A computational survey of distance to the site's neighbours and maximum atomic spin moment in point defects in crystals that contain silicon

Using the unnamed code at the PBEsol level, we have calculated the distance to the site's neighbours and maximum atomic spin moment of 8 point defects in crystals that contain silicon. The results are collected in the table below.

```
crystal,crystal structure,defect,mean distance to neighbours (Å),max. spin moment of an atom (μB)
SiO2,P4_12_12,"Zn-doped, cell of 24 atoms",1.8615,0.29
SnSiO4,I-4,"Sb-doped, cell of 30 atoms",1.9572,0.09
Si2CO6,C2,25% Sb,1.9951,0.16
SiC,R3m,14.3% Bi,2.4288,0.41
Fe11Si5,Pm-3m,"Ge-doped, cell of 32 atoms",2.4381,2.58
SmMn2Si2,I4/mmm,"10% Mo, −3% biaxial strain in the (001) plane",2.4640,5.35
MnCo2Si,Heusler,"Hg-doped, cell of 32 atoms",2.5544,2.88
WSi2,I4/mmm,25% Fe,2.6138,2.36
```

- Values of the distance to the site's neighbours range from 1.8615 Å for Zn-doped SiO2 to 2.6138 Å for WSi2 with 25% Fe.
- A larger maximum atomic spin moment is, for the most part, accompanied by a larger distance to the site's neighbours.
- One exception is SmMn2Si2 with 10% Mo relative to WSi2 with 25% Fe. The maximum atomic spin moment is 5.35 μB for SmMn2Si2 with 10% Mo and 2.36 μB for WSi2 with 25% Fe, but the distance to the site's neighbours of SmMn2Si2 with 10% Mo, 2.4640 Å, is smaller than the 2.6138 Å of WSi2 with 25% Fe.
- The mean distance to the site's neighbours is 1.9379 Å for the 3 crystals that contain oxygen and 2.4998 Å for all others.